Calculated band gaps, crystals of space group P1

Runs in the unnamed plane-wave code with PBE gave the band gaps of the 7 crystals of space group P1 listed in the table. The mean atomic mass was added from the formula and did not come from the calculations.

| crystal | mean atomic mass (u) | band gap (eV) |
|---|---|---|
| Ga2In3B3N8 | 39.27 | 1.22 |
| Ca9Mg2Si5 | 34.36 | 0.00 |
| GaCu6Si | 59.89 | 0.00 |
| Hf6Al2O15 | 59.34 | 4.16 |
| Mg3Ga2GeSn2P8 | 48.14 | 0.06 |
| Cu5Rh8RuOs2 | 101.41 | 0.00 |
| SnTe | 123.16 | 0.11 |

No clear relation between the band gap and the mean atomic mass was seen in this table.